Band gap, effective electron mass and volume per atom of crystals that contain oxygen

Calculations with SCAN in VASP 6.6.1 gave the band gap, effective electron mass and volume per atom of the 7 crystals that contain oxygen listed here.

```
crystal,band gap (eV),electron mass (mₑ),volume per atom (Å³)
Nb2MoO8 (Cmm2),1.63,1.40,14.15
In6TeO12 (R-3),1.79,0.20,12.31
Cs6Br4O (R-3c),2.24,0.39,42.96
Nb2Pb4O9 (P-3m1),2.60,0.52,15.83
PbZrO3 (cubic perovskite),2.67,0.28,14.34
Ge2SeSO6 (Pm),3.15,0.74,15.91
NaLiO (P6_3/mmc),4.01,0.45,10.20
```

The volume per atom showed no clear dependence on effective electron mass across the table. At 42.96 Å³, Cs6Br4O showed the largest volume per atom of the table. NaLiO showed the smallest volume per atom, at 10.20 Å³.